## Table of calculated minimum direct gaps: crystals that contain selenium

The following table gives the minimum direct gaps of 12 crystals that contain selenium, as calculated in VASP with vdW-DF-cx. The calculations were performed on crystal structures previously relaxed with rVV10. The mean atomic mass column follows from the chemical formula and does not depend on the calculations.

<table>
<tr><th>crystal</th><th>structure</th><th>mean atomic mass (u)</th><th>minimum direct gap (eV)</th></tr>
<tr><td>SnPbTeSe</td><td>R3m</td><td>133</td><td>0.3</td></tr>
<tr><td>GeSnTeSe</td><td>R3m</td><td>99</td><td>0.5</td></tr>
<tr><td>HfSeS</td><td>Cm</td><td>97</td><td>0.8</td></tr>
<tr><td>GaGe2BiSe5</td><td>P3m1</td><td>91</td><td>0.4</td></tr>
<tr><td>Hf2SeS3</td><td>P3m1</td><td>89</td><td>1.4</td></tr>
<tr><td>HfSnSeS3</td><td>P3m1</td><td>79</td><td>1.3</td></tr>
<tr><td>SnSeS</td><td>Cm</td><td>77</td><td>0.8</td></tr>
<tr><td>ZrSeS</td><td>Cm</td><td>67</td><td>0.7</td></tr>
<tr><td>ZrSnSeS3</td><td>P3m1</td><td>64</td><td>1.2</td></tr>
<tr><td>Zr2SeS3</td><td>P3m1</td><td>60</td><td>1.0</td></tr>
<tr><td>H6Se4C13</td><td>P-1</td><td>21</td><td>1.6</td></tr>
<tr><td>H4SeCN2</td><td>P2_12_12</td><td>15</td><td>3.0</td></tr>
</table>

Of the crystals in the table, H4SeCN2 has the largest minimum direct gap, at 3.0 eV, and SnPbTeSe has the smallest, at 0.3 eV. In most cases, a higher mean atomic mass goes together with a smaller minimum direct gap. Comparing Hf2SeS3 with ZrSeS shows an exception. The mean atomic mass of Hf2SeS3 is higher (89 u against 67 u), while its minimum direct gap is larger (1.4 eV against 0.7 eV).